This record gives calculated defect formation energy and gap between filled and empty levels for 13 oxygen interstitials. The calculations were run in Quantum ESPRESSO with LDA.

```
crystal    crystal structure                                                                    defect  defect formation energy (eV)  gap between filled and empty levels (eV)
CdSnO3                   R-3                                          O interstitial, cell of 41 atoms                           1.5                                      0.87
GaIn3N4               P6_3mc                                          O interstitial, cell of 33 atoms                           0.7                                      0.18
CaZrO3                  P3m1  O interstitial, +2% biaxial strain in the (0001) plane, cell of 31 atoms                          -0.2                                      3.22
Al3As2P                 P3m1                                          O interstitial, cell of 37 atoms                          -2.5                                      1.24
CsCaH3                  R-3m   O interstitial, −1% biaxial strain in the (111) plane, cell of 46 atoms                          -4.2                                      2.60
Al3InN4                Pm-3m                                          O interstitial, cell of 33 atoms                          -0.7                                      2.25
ZrSi5N8                  I-4                                          O interstitial, cell of 29 atoms                          -0.7                                      3.07
Zr2SiGeO8                I-4                                          O interstitial, cell of 25 atoms                           1.8                                      3.94
Ga3InGeO8                 Cm                                          O interstitial, cell of 27 atoms                           1.1                                      1.46
GaP                     R-3m                                          O interstitial, cell of 29 atoms                          -2.0                                      0.94
ZrC              zinc blende                                          O interstitial, cell of 33 atoms                          -2.6                                      0.00
Ga2AsP                 P-4m2                                          O interstitial, cell of 33 atoms                          -1.8                                      1.06
HfTiPb2O6               Pmm2                                          O interstitial, cell of 31 atoms                           0.4                                      1.41
```

The O interstitial in Zr2SiGeO8 came out with the highest defect formation energy, 1.8 eV. At the other end, the O interstitial in CsCaH3 gave -4.2 eV. The gap between filled and empty levels and the defect formation energy appeared unrelated for this set. Of the entries, 5 contain oxygen. Their mean defect formation energy was 0.9 eV, against -1.7 eV for the others.

All defects were neutral, and their energies referred to atoms exchanged with the pure elements.